Calculated values (CHGNet 0.3.0, the chgnet package) of the volume per atom and density are tabulated for 18 crystals of space group P-6m2. The column of mean atomic mass was obtained from the formula alone.

| crystal | volume per atom (Å³) | density (g/cm³) | mean atomic mass (u) |
|---|---|---|---|
| Y2Sc2Si3 | 25.047 | 3.334 | 50.28 |
| Cd3BiAs2N | 27.310 | 6.168 | 101.44 |
| Pd4SiGe | 15.004 | 9.710 | 87.73 |
| Nb2CO | 11.973 | 7.414 | 53.46 |
| Ni2SeS | 14.258 | 6.651 | 57.10 |
| Mn3Fe3GeSn | 12.834 | 8.470 | 65.46 |
| NiCu | 11.245 | 9.026 | 61.12 |
| HfWN2 | 11.070 | 14.638 | 97.59 |
| AlGaW4C2 | 13.436 | 13.225 | 107.01 |
| Co3Ge2 | 12.931 | 8.271 | 64.41 |
| LiMg7 | 22.517 | 1.632 | 22.13 |
| HfTaN2 | 11.088 | 14.506 | 96.86 |
| MnIn2FeO6 | 12.286 | 5.899 | 43.64 |
| FeCo3 | 10.876 | 8.880 | 58.16 |
| Fe6SnAs | 12.986 | 8.451 | 66.09 |
| NbIr6W | 14.995 | 19.795 | 178.76 |
| TaCrC2 | 11.549 | 9.237 | 64.24 |
| Rh3Ru7 | 14.022 | 12.034 | 101.62 |

Crystals with a higher density mostly have a higher mean atomic mass as well. An exception is NiCu: its density is higher than that of Cd3BiAs2N (9.026 g/cm³ against 6.168 g/cm³), yet its mean atomic mass is lower (61.12 u against 101.44 u). Density is the mean atomic mass divided by the volume per atom. For Cd3BiAs2N the volume per atom is 27.310 Å³, against 11.245 Å³ for NiCu, which is why Cd3BiAs2N is the less dense of the two in spite of its heavier atoms. Density: maximum for NbIr6W (19.795 g/cm³), minimum for LiMg7 (1.632 g/cm³). Mean density: 15.886 g/cm³ for the 3 crystals that contain tungsten, 7.979 g/cm³ for all others.